## Band gaps of crystals of two elements

The following table covers 17 crystals of two elements and gives their band gaps as calculated with LDA in PySCF 2.15.1. A prior r2SCAN+D3(BJ) relaxation fixes the structures used here. We take the mean atomic mass from the formula. It is not a calculation result.

| crystal | structure | band gap (eV) | mean atomic mass (u) |
|---|---|---|---|
| AlSe | C2/m | 1.13 | 52.98 |
| InS | C2/m | 0.96 | 73.44 |
| HfS2 | R-3m | 0.82 | 80.87 |
| AsS | P2_1/c | 1.44 | 53.49 |
| HfTe2 | CdI2 type | 0.00 | 144.56 |
| TiS2 | CdI2 type | 0.00 | 37.33 |
| Bi2S3 | C2/m | 0.54 | 102.83 |
| PtTe2 | CdI2 type | 0.00 | 150.09 |
| AsS | NiAs type | 0.00 | 53.49 |
| HfS2 | Pa-3 | 0.28 | 80.87 |
| HgCl | CsCl type | 0.00 | 118.02 |
| ZrS2 | CdI2 type | 0.73 | 51.78 |
| GeC | WC type | 0.00 | 42.32 |
| InS | P6_3/mmc | 0.57 | 73.44 |
| MoS2 | P2_1/m | 0.00 | 53.36 |
| PtS2 | CdI2 type | 0.48 | 86.40 |
| AsS | C2/c | 1.52 | 53.49 |

MoS2 and AsS (C2/c) have nearly the same mean atomic mass, 53.36 u and 53.49 u, but clearly different band gaps, 0.00 eV and 1.52 eV. These results do not tie the band gap to the mean atomic mass in any consistent way.